## Calculated volume per atom and density of crystals that contain tin

For 13 crystals that contain tin, the table gives the volume per atom and density as we calculate them with PBE, using GPAW. Unlike the other columns, the mean atomic mass follows directly from the formula.

```
crystal             volume per atom (Å³)  mean atomic mass (u)  density (g/cm³)
V4Co4Si3Sn (P-43m)                 14.07                    54              6.3
Si5Sn (Amm2)                       22.66                    43              3.2
Si3Ge3Sn2 (P3m1)                   25.40                    67              4.4
Si4GeSnAs8 (Pm)                    25.82                    65              4.1
SnPb2S3 (P-3m1)                    26.29                   105              6.6
Si2Ge4SnPb (Pm)                    26.31                    84              5.3
SnPb3S4 (Cmmm)                     26.49                   109              6.8
SiSn7 (I-42m)                      26.75                   107              6.7
Sn4Pb2Se3S3 (Pm)                   27.29                   102              6.2
GeSn2 (fluorite)                   28.28                   103              6.1
SnPb (P4/mmm)                      29.86                   163              9.1
BaHg2SnSe4 (I222)                  30.78                   122              6.6
GeSn2Pb (Pm)                       34.75                   129              6.2
```

In most cases, a higher mean atomic mass goes with a larger volume per atom. The tendency does not hold for SnPb3S4 and GeSn2. Although SnPb3S4 has the higher mean atomic mass of the two, 109 u against 103 u, its volume per atom of 26.49 Å³ is smaller than the 28.28 Å³ of GeSn2. The comparison of SnPb2S3 with Sn4Pb2Se3S3 gives a further exception. Although SnPb2S3 has the higher mean atomic mass, with 105 u against 102 u, its volume per atom (26.29 Å³) is smaller than the value for Sn4Pb2Se3S3 (27.29 Å³). For the remaining crystals the mean volume per atom is 29.11 Å³, while for the 6 that contain silicon it is 23.50 Å³.